### Computed defect formation energy, outward shift of the neighbours and maximum shift of a host atom of oxygen vacancies

The table lists defect formation energy, outward shift of the neighbours and maximum shift of a host atom for 8 oxygen vacancies. I calculated all values with PBEsol in VASP.

```
crystal    crystal structure                                      defect  defect formation energy (eV)  mean outward shift of neighbours (Å)  max. shift of a host atom (Å)
YNbO4                   P2/c   O vacancy (3-fold site), cell of 23 atoms                         6.375                                −0.144                          0.212
Ba2TiO4               I4/mmm  O vacancy (next to 2 Ti), cell of 34 atoms                         5.497                                 0.142                          0.142
Al2GaInO6                 Cm  O vacancy (next to 3 Al), cell of 29 atoms                         6.428                                 0.033                          0.165
Mg2SiGeO6                 R3   O vacancy (site 1 of 2), cell of 39 atoms                         5.158                                −0.014                          0.391
K2Sn2O3                I2_13                 O vacancy, cell of 27 atoms                         4.019                                −0.284                          0.289
Na2NiO2                P-3m1                 O vacancy, cell of 34 atoms                         2.266                                −0.001                          0.196
Si2GeO6                   C2   O vacancy (site 3 of 3), cell of 35 atoms                         5.428                                −0.267                          0.595
Mg2Zn3O5                Imm2   O vacancy (site 2 of 3), cell of 29 atoms                         4.818                                −0.102                          0.257
```

A larger outward shift of the neighbours tends to go with a smaller maximum shift of a host atom, though not in every case. The O vacancy in Mg2SiGeO6 and the O vacancy in YNbO4 go against this. The O vacancy in Mg2SiGeO6 has the larger outward shift of the neighbours (−0.014 Å against −0.144 Å), yet its maximum shift of a host atom is larger: 0.391 Å against 0.212 Å. The maximum shift of a host atom ranges from 0.142 Å for the O vacancy in Ba2TiO4 to 0.595 Å for the O vacancy in Si2GeO6. I treat the defects as neutral and take the pure elements as the source and sink of atoms.